**Table of crystals of three elements with their elastic constant C44, elastic constant C13 and minimum direct gap**

Each row of the table belongs to one of 8 crystals of three elements and shows its elastic constant C44, elastic constant C13 and minimum direct gap, as Quantum ESPRESSO 7.5 calculates them with PBEsol.

```
crystal  structure  C44 (GPa)  C13 (GPa)  minimum direct gap (eV)
LiNbS3         R-3      20.40      21.63                    1.080
MgCdSe2      I-42d      21.71      43.93                    1.468
Ca4PdS6       R-3c      18.85      27.48                    0.667
NaLiTe      P4/nmm      14.40      16.12                    2.289
Cd4Se3S       P3m1      13.16      39.20                    0.543
Ba2HF3         R3m      23.66      36.05                    4.109
YAsO3          R3m      18.86      51.17                    4.438
Ca2BeN2     I4/mmm      18.50      42.32                    1.073
```

Knowing the elastic constant C13 of a crystal in this table tells us little about its minimum direct gap. Of all entries, YAsO3 has the highest elastic constant C13, at 51.17 GPa, and NaLiTe the lowest elastic constant C13, at 16.12 GPa.